# Results for films that contain chlorine: ionisation energy, electron affinity and minimum direct gap

Using Quantum ESPRESSO with LDA, we calculated the ionisation energy, electron affinity and minimum direct gap of 9 films that contain chlorine. The table summarizes the values. The structures used here come from an earlier relaxation with PBEsol.

```
crystal        crystal structure                     film  ionisation energy (eV)  electron affinity (eV)  minimum direct gap (eV)
Cd2PCl(11-20)                R3m                    8.6 Å                     5.6                     4.7                    0.917
Ba2ICl3(001)                   –    9 Å, I at the surface                     6.6                     2.5                    4.132
AgCl(001)                      –  11 Å, Ag at the surface                     5.7                     4.9                    2.068
Ba2BrCl3(001)                  –   9 Å, Br at the surface                     7.0                     2.1                    4.949
Li5BrCl4(010)               Immm                    7.7 Å                     6.3                     1.6                    4.721
Ba2Cl3F(001)                   –    9 Å, F at the surface                     6.4                     1.5                    4.823
BaCl2(001)                     –   9 Å, Cl at the surface                     7.1                     1.9                    5.163
CuCl(110)            zinc blende                   11.2 Å                     5.7                     4.2                    1.475
CsCl(110)              rock salt                    9.8 Å                     5.8                     1.6                    4.176
```

In most cases, a higher ionisation energy goes together with a larger minimum direct gap. One exception: Ba2ICl3(001) has a higher ionisation energy than Li5BrCl4(010) (6.6 eV against 6.3 eV), while the minimum direct gap of Ba2ICl3(001) is smaller (4.132 eV against 4.721 eV).

Taking the 4 crystals that contain barium as one group, their mean ionisation energy is 6.8 eV. The remaining crystals have a mean of 5.8 eV. Of the crystals in the table, BaCl2(001) has the highest ionisation energy, at 7.1 eV, and Cd2PCl(11-20) has the lowest, at 5.6 eV.